## Calculated mean nearest-neighbour distance, work function and surface energy for films with (10-10) faces that contain oxygen

The table below lists the mean nearest-neighbour distance, work function and surface energy of 6 films with (10-10) faces that contain oxygen, all calculated with PBE in Quantum ESPRESSO 7.5.

```json
[
  {"crystal": "LiAlO2(10-10)", "crystal structure": "R-3m", "film": "8.2 Å", "mean nearest-neighbour distance (Å)": 1.87, "work function (eV)": 5.993, "surface energy (J/m²)": 3.326},
  {"crystal": "InCuO2(10-10)", "crystal structure": "R-3m", "film": "5.8 Å", "mean nearest-neighbour distance (Å)": 1.88, "work function (eV)": 5.496, "surface energy (J/m²)": 1.163},
  {"crystal": "Nb2CO(10-10)", "crystal structure": "R-3m", "film": "4.6 Å", "mean nearest-neighbour distance (Å)": 2.06, "work function (eV)": 4.309, "surface energy (J/m²)": 2.219},
  {"crystal": "Ti2O(10-10)", "crystal structure": "CdI2 type", "film": "7.7 Å", "mean nearest-neighbour distance (Å)": 2.06, "work function (eV)": 3.604, "surface energy (J/m²)": 2.596},
  {"crystal": "Hf2CO(10-10)", "crystal structure": "R-3m", "film": "5.6 Å", "mean nearest-neighbour distance (Å)": 2.12, "work function (eV)": 4.034, "surface energy (J/m²)": 2.420},
  {"crystal": "Zr2CO(10-10)", "crystal structure": "R-3m", "film": "5.7 Å", "mean nearest-neighbour distance (Å)": 2.13, "work function (eV)": 3.815, "surface energy (J/m²)": 2.488}
]
```

The largest mean nearest-neighbour distance belongs to Zr2CO(10-10) (2.13 Å). The smallest mean nearest-neighbour distance belongs to LiAlO2(10-10) (1.87 Å). On the whole, the mean nearest-neighbour distance goes down as the work function goes up: where the work function is larger, the mean nearest-neighbour distance tends to be smaller. Not every pair fits. Hf2CO(10-10) has a work function of 4.034 eV and Ti2O(10-10) one of 3.604 eV, so the work function of Hf2CO(10-10) is larger, but the mean nearest-neighbour distance of Hf2CO(10-10) is larger: 2.12 Å, compared with 2.06 Å for Ti2O(10-10).